## Mean nearest-neighbour distance, density and formation energy for a set of crystals that contain bismuth

Calculations with PET-OMat-S in UPET 0.3.1 gave the mean nearest-neighbour distance, density and formation energy of 9 crystals that contain bismuth, which are listed in the table. No calculation was needed for the mean atomic mass, which followed from the formula.

\begin{tabular}{lrrrr}
\hline
crystal & mean atomic mass (u) & mean nearest-neighbour distance (Å) & density (g/cm³) & formation energy (eV/atom) \\
\hline
Ti4GaBiC2 (P-6m2) & 62 & 2.34 & 6.83 & -0.64 \\
Hf3Ru3BiAs2 (P3) & 133 & 2.63 & 12.44 & -0.48 \\
Al2BiP (R3m) & 73 & 2.49 & 4.59 & -0.14 \\
BiSb (zinc blende) & 165 & 3.10 & 6.02 & 0.26 \\
Cu2Au2BiSb (I4mm) & 142 & 2.74 & 11.89 & -0.01 \\
Sr2ZnBi2 (Ibam) & 132 & 3.04 & 6.34 & -0.68 \\
Cu3BiP (Pmm2) & 86 & 2.40 & 7.75 & 0.13 \\
Cd3BiSbAs2 (P-6m2) & 117 & 2.74 & 5.52 & 0.16 \\
Cd4Bi6ICl (C2) & 155 & 2.86 & 6.91 & -0.16 \\
\hline
\end{tabular}

A larger mean nearest-neighbour distance tended to go with a higher mean atomic mass in this table. Sr2ZnBi2 and Cu2Au2BiSb did not fit this. The mean nearest-neighbour distance of Sr2ZnBi2 was larger (3.04 Å against 2.74 Å), but its mean atomic mass, 132 u, was lower than the 142 u of Cu2Au2BiSb. The largest mean nearest-neighbour distance in the table belonged to BiSb (3.10 Å), the smallest to Ti4GaBiC2 (2.34 Å).